Computed values of densities for crystals of space group P6_3/mmc

We start with 13 crystals of space group P6_3/mmc. Their densities were calculated with LDA in VASP, and the table shows the results. Unlike the other columns, the mean atomic mass needs no calculation of this kind, since it is fixed by the formula.

```
crystal  density (g/cm³)  mean atomic mass (u)
K                    1.0                  39.1
GaS                  4.1                  50.9
BaH2                 4.9                  46.4
CaGa2                5.1                  59.8
AgCl                 5.2                  71.7
GaSe                 5.2                  74.3
InSe                 5.7                  96.9
GaO                  5.8                  42.9
As                   6.8                  74.9
In                   7.7                 114.8
Tl                  12.5                 204.4
Rh                  12.9                 102.9
Ir                  22.9                 192.2
```

The density ranges from 1.0 g/cm³ for K up to 22.9 g/cm³ for Ir. The mean atomic mass follows the density fairly well here. In most pairs of crystals, the one with the higher density also has the higher mean atomic mass. Look at GaO and CaGa2 to see that the rule is not strict: GaO has a higher density (5.8 g/cm³ against 5.1 g/cm³), but a lower mean atomic mass (42.9 u against 59.8 u). At first sight it may seem odd that CaGa2 is less dense than GaO even though its atoms are heavier. The explanation is that they take up more room, 19.67 Å³ per atom against 12.30 Å³, and density is the mean atomic mass divided by the volume per atom. Compare GaO 5.8 g/cm³, GaS 4.1 g/cm³, GaSe 5.2 g/cm³. These crystals differ in one element only, taken from successive periods of the same group, yet the density does not move steadily one way.